## Worked example: density and net spin moment per atom of crystals that contain cobalt

The table lists the density and net spin moment per atom of 10 crystals that contain cobalt. All values were calculated with LDA in SIESTA.

```
crystal,density (g/cm³),net moment per atom (μB)
FeCo (CsCl type),8.97,2.16
CoCu (WC type),9.68,0.73
KCoF3 (cubic perovskite),4.15,0.60
Co5Re3 (Pmm2),15.15,0.48
CoIrSb2O6 (P4mm),8.57,0.15
In4CoAg6Au (Cm),10.96,0.08
MnCoO3 (R-3),6.13,0.01
Co5Ni2Si2Ge2 (P3m1),8.32,0.00
Co3IrSi4 (Pm),8.50,0.00
Al2CoIr (P4/mmm),10.51,0.00
```

Sort the crystals by net spin moment per atom. The density then rises and falls without a clear trend.